The table lists the mean nearest-neighbour distance, work function, surface energy and density of states near the Fermi level of 15 films that contain titanium, calculated with PBEsol in VASP 6.6.1.

| crystal | crystal structure | film | mean nearest-neighbour distance (Å) | work function (eV) | surface energy (J/m²) | DOS within 0.2 eV of the Fermi level (states/eV per atom) |
|---|---|---|---|---|---|---|
| ZrTiNbN3(110) | I4mm | 6.6 Å | 2.093 | 2.656 | 1.466 | 0.4 |
| Ti2VN3(001) | I4/mmm | 12.5 Å | 2.022 | 3.183 | 1.178 | 0.5 |
| Hf2TiC3(001) | Immm | 14.3 Å | 2.196 | 3.513 | 3.837 | 0.3 |
| Ti2VMoN2(100) | Imm2 | 8.0 Å | 1.970 | 3.651 | 2.101 | 0.9 |
| TiWO4(100) | Pmn2_1 | 7.1 Å | 1.878 | 3.712 | 1.606 | 0.4 |
| HfTiAg(100) | I4mm | 4.6 Å | 2.736 | 3.773 | 1.999 | 1.5 |
| ZrTiSi2(100) | Pmn2_1 | 5.5 Å | 2.485 | 3.933 | 2.072 | 0.6 |
| TiSi(100) | Cmmm | 7.3 Å | 2.618 | 3.945 | 1.740 | 0.7 |
| TiAl2(100) | Cmmm | 7.8 Å | 2.733 | 4.279 | 1.922 | 0.8 |
| Ti3Sn(001) | Cmcm | 7.0 Å | 2.780 | 4.304 | 1.836 | 1.8 |
| TiTaO4(010) | Cmmm | 13.5 Å | 1.960 | 4.316 | 0.555 | 0.4 |
| Ti2Pd3(001) | Cmcm | 4.6 Å | 2.507 | 4.420 | 1.732 | 1.0 |
| TiNb(110) | I4_1/amd | 9.1 Å | 2.681 | 4.575 | 2.066 | 1.6 |
| TiC(001) | rock salt | 12.9 Å | 2.109 | 4.609 | 1.876 | 0.1 |
| TiSiGe(001) | P2/c | 6.3 Å | 2.458 | 4.662 | 1.842 | 0.5 |

In the table, the highest density of states near the Fermi level belongs to Ti3Sn(001) (1.8 states/eV per atom) and the lowest density of states near the Fermi level to TiC(001) (0.1 states/eV per atom). As a tendency, crystals whose mean nearest-neighbour distance is larger also have a higher density of states near the Fermi level.

The tendency does not hold for TiSiGe(001) and Ti2VMoN2(100): the mean nearest-neighbour distance of TiSiGe(001) is larger (2.458 Å against 1.970 Å), but its density of states near the Fermi level, 0.5 states/eV per atom, is lower than that of Ti2VMoN2(100), 0.9 states/eV per atom. Nearly equal in mean nearest-neighbour distance (2.736 Å and 2.733 Å), HfTiAg(100) and TiAl2(100) differ clearly in density of states near the Fermi level (1.5 states/eV per atom and 0.8 states/eV per atom).